**Lattice parameter a and density of crystals of space group I-42m that contain sulfur**

Calculated values of lattice parameter a and density are reported here for 14 crystals of space group I-42m that contain sulfur. They were obtained with UPET at the PET-OMat-S level. Unlike the other columns, the mean atomic mass is obtained from the formula alone and not from the calculations.

| crystal | mean atomic mass (u) | a (Å) | density (g/cm³) |
|---|---|---|---|
| CdCu2SnS4 | 60.81 | 5.618 | 4.651 |
| GaAgHg2S4 | 88.38 | 5.880 | 5.993 |
| Zn2GaCuS4 | 49.03 | 5.412 | 4.147 |
| Li2Cu2WS4 | 50.34 | 5.701 | 4.536 |
| LiAg2PS4 | 47.74 | 5.640 | 3.662 |
| ZrZnCu2S4 | 51.49 | 5.495 | 4.229 |
| ZnAu2SnS4 | 88.28 | 5.638 | 6.296 |
| MgCd2HgS4 | 72.24 | 5.882 | 4.700 |
| CoCu2GeS4 | 48.36 | 5.281 | 4.338 |
| FeCu2GeS4 | 47.98 | 5.322 | 4.263 |
| AlAuHg2S4 | 94.17 | 5.799 | 6.522 |
| ZnCu2GeS4 | 49.17 | 5.330 | 4.290 |
| NaAlHg2S4 | 72.42 | 6.145 | 4.802 |
| Cu3SbS4 | 55.08 | 5.422 | 4.610 |

Across the table, the lattice parameter a is largest for NaAlHg2S4 (6.145 Å) and smallest for CoCu2GeS4 (5.281 Å). On the whole, the lattice parameter a tends to be larger where the mean atomic mass is higher.

The trend does not hold for ZnCu2GeS4 and LiAg2PS4. The mean atomic mass is higher for ZnCu2GeS4 (49.17 u) than for LiAg2PS4 (47.74 u), but the lattice parameter a of ZnCu2GeS4, 5.330 Å, is smaller than the 5.640 Å of LiAg2PS4. The mean lattice parameter a is 5.926 Å for the 4 crystals that contain mercury and 5.486 Å for those that do not.